## Table of densities of states near the Fermi level for crystals that contain oxygen

The table lists the densities of states near the Fermi level of 11 crystals that contain oxygen, calculated with LDA (VWN) in FLEUR MaX-R8.1. The geometries used here come from an earlier relaxation with LDA. The column for mean atomic mass reflects only the formula of each crystal, not any calculated property.

| crystal | mean atomic mass (u) | DOS within 0.2 eV of the Fermi level (states/eV per atom) |
|---|---|---|
| TiH2O (P4/mmm) | 16.5 | 0.046 |
| TiO (NiAs type) | 31.9 | 0.197 |
| TiMn2AuO4 (Pmmm) | 52.3 | 0.229 |
| SrNbO3 (P4/mbm) | 45.7 | 0.245 |
| Sr2RuPbO6 (I4/m) | 58.0 | 0.317 |
| TiO (C2/m) | 31.9 | 0.403 |
| Mn2CoAuO4 (Pmmm) | 53.7 | 0.413 |
| Mn2NiAuO4 (Pmmm) | 53.7 | 0.499 |
| Sr2RuSnO6 (I4/m) | 49.1 | 0.503 |
| VMn2AuO4 (Pmmm) | 52.7 | 0.512 |
| In2O (Pn-3m) | 81.9 | 0.516 |

The density of states near the Fermi level ranges from 0.046 states/eV per atom for TiH2O to 0.516 states/eV per atom for In2O. A higher density of states near the Fermi level tends to go with a higher mean atomic mass, although not in every case. Sr2RuSnO6 has a higher density of states near the Fermi level than Sr2RuPbO6 (0.503 states/eV per atom against 0.317 states/eV per atom), yet its mean atomic mass is lower, at 49.1 u against 58.0 u. The density of states near the Fermi level hardly distinguishes VMn2AuO4 from In2O, at 0.512 states/eV per atom and 0.516 states/eV per atom, whereas the mean atomic mass differs clearly: 52.7 u against 81.9 u. The mean density of states near the Fermi level is 0.219 states/eV per atom for the 4 crystals that contain titanium and 0.429 states/eV per atom for all other crystals in the table.